For each of 15 crystals that contain aluminium, we calculated the band gap and density with optB88-vdW, using SIESTA 5.4.2.

<table>
<tr><th>crystal</th><th>band gap (eV)</th><th>density (g/cm³)</th></tr>
<tr><td>LiAlO2 (P4_12_12)</td><td>4.6</td><td>2.53</td></tr>
<tr><td>AlN (wurtzite)</td><td>4.3</td><td>3.17</td></tr>
<tr><td>AlBN2 (P-6m2)</td><td>3.0</td><td>2.42</td></tr>
<tr><td>LuAlGa2O6 (R3)</td><td>2.8</td><td>6.75</td></tr>
<tr><td>GaAlN2 (P3m1)</td><td>2.7</td><td>4.58</td></tr>
<tr><td>YAlN2 (P3m1)</td><td>2.0</td><td>4.13</td></tr>
<tr><td>AlP (zinc blende)</td><td>1.7</td><td>2.27</td></tr>
<tr><td>Al2InAs3 (P3m1)</td><td>0.6</td><td>4.22</td></tr>
<tr><td>LaAlAu3Si (P2/m)</td><td>0.0</td><td>10.74</td></tr>
<tr><td>AlIn5Sb2As4 (Pmm2)</td><td>0.0</td><td>5.12</td></tr>
<tr><td>AlIn4Sb5 (R3m)</td><td>0.0</td><td>5.12</td></tr>
<tr><td>AlGaInAs3 (P3m1)</td><td>0.0</td><td>4.65</td></tr>
<tr><td>AlNiRhIr (R3m)</td><td>0.0</td><td>11.56</td></tr>
<tr><td>AlGaCu6 (Pmm2)</td><td>0.0</td><td>7.92</td></tr>
<tr><td>LiAl2Pd (Heusler)</td><td>0.0</td><td>4.77</td></tr>
</table>

Sorting the table by density shows the band gap mostly decreasing as the density increases. The rule does not hold for every pair. Although LuAlGa2O6 has the higher density (6.75 g/cm³, compared with 4.22 g/cm³ for Al2InAs3), its band gap of 2.8 eV is larger than the 0.6 eV of Al2InAs3. The same kind of exception appears for AlN and AlP. With 3.17 g/cm³, AlN has a higher density than AlP, which has 2.27 g/cm³. Even so, the band gap of AlN (4.3 eV) is larger than that of AlP (1.7 eV). The density ranges from 2.27 g/cm³ for AlP to 11.56 g/cm³ for AlNiRhIr.

A calculation of this type does not establish that a crystal can be made, and several of the crystals here exist only on paper.